For 14 crystals of space group Cmcm that contain fluorine we calculated the maximum atomic spin moments with r2SCAN in VASP. The values are set out in the following table. Structural relaxation was carried out separately, with PBE+U, prior to these calculations. The mean atomic mass is not a calculated result: it follows directly from the chemical formula.

| crystal | mean atomic mass (u) | max. spin moment of an atom (μB) |
|---|---|---|
| VMoO3F2 | 33.3 | 2.47 |
| CsTiMnF7 | 36.9 | 4.62 |
| RbCrPtF7 | 46.6 | 2.94 |
| VCrO3F2 | 27.0 | 2.84 |
| Tl2NiF5 | 70.3 | 1.63 |
| NaFeF3 | 27.2 | 3.69 |
| CsMnSnF7 | 44.0 | 4.64 |
| FeReO3F2 | 46.9 | 3.66 |
| KTiMnF7 | 27.5 | 4.61 |
| ScFeF5 | 28.0 | 3.72 |
| Na2CrOF4 | 23.7 | 2.27 |
| RbZrCoF7 | 36.9 | 2.77 |
| VCrO3F | 28.3 | 2.87 |
| CsNiSnF7 | 44.3 | 1.79 |

The mean atomic mass shows no clear dependence on the maximum atomic spin moment in these results. At the top of the range for maximum atomic spin moment is CsMnSnF7, with 4.64 μB. At the bottom is Tl2NiF5, with 1.63 μB. It should be borne in mind that some of these crystals exist only on paper, and the calculations do not establish whether all of them can be made.